## The basal-plane lattice thermal conductivity at 300 K, transverse speed of sound and longitudinal speed of sound of crystals that contain indium

The following data cover 10 crystals that contain indium. Their basal-plane lattice thermal conductivity at 300 K, transverse speed of sound and longitudinal speed of sound were calculated with PET-OMAD-S, using UPET.

| crystal | basal-plane lattice thermal conductivity at 300 K (W/(m K)) | transverse speed of sound (km/s) | longitudinal speed of sound (km/s) |
|---|---|---|---|
| ScAlInN3 (P3m1) | 10 | 4.49 | 7.890 |
| AlIn2P3 (P3m1) | 32 | 2.85 | 5.293 |
| AlGa2InAs4 (P-4m2) | 16 | 2.52 | 4.558 |
| Al2InSbAs2 (I-4m2) | 21 | 2.51 | 4.559 |
| AlIn2As3 (P3m1) | 15 | 2.33 | 4.300 |
| AlIn4As5 (R3m) | 15 | 2.22 | 4.126 |
| AlIn2Sb3 (P3m1) | 10 | 2.12 | 3.834 |
| In2CuAsS2 (I-4m2) | 8 | 2.11 | 4.286 |
| InCuSe2 (I-42d) | 6 | 1.86 | 3.871 |
| In2CuAsTe2 (I-4m2) | 8 | 1.85 | 3.613 |

Crystals with a higher basal-plane lattice thermal conductivity at 300 K tend to have a higher transverse speed of sound as well. One departure from the tendency involves Al2InSbAs2 and ScAlInN3. Although Al2InSbAs2 has the higher basal-plane lattice thermal conductivity at 300 K of the two, at 21 W/(m K) against 10 W/(m K), its transverse speed of sound of 2.51 km/s is lower than the 4.49 km/s of ScAlInN3. Of the crystals listed, 3 contain copper. Their mean basal-plane lattice thermal conductivity at 300 K is 7 W/(m K), compared with 17 W/(m K) for the others. The series AlIn2P3 32 W/(m K), AlIn2As3 15 W/(m K), AlIn2Sb3 10 W/(m K), in which one element moves down its group, shows a basal-plane lattice thermal conductivity at 300 K that falls at every step. At 32 W/(m K), the basal-plane lattice thermal conductivity at 300 K of AlIn2P3 is the highest in the table. The basal-plane lattice thermal conductivity at 300 K of InCuSe2, at 6 W/(m K), is the lowest.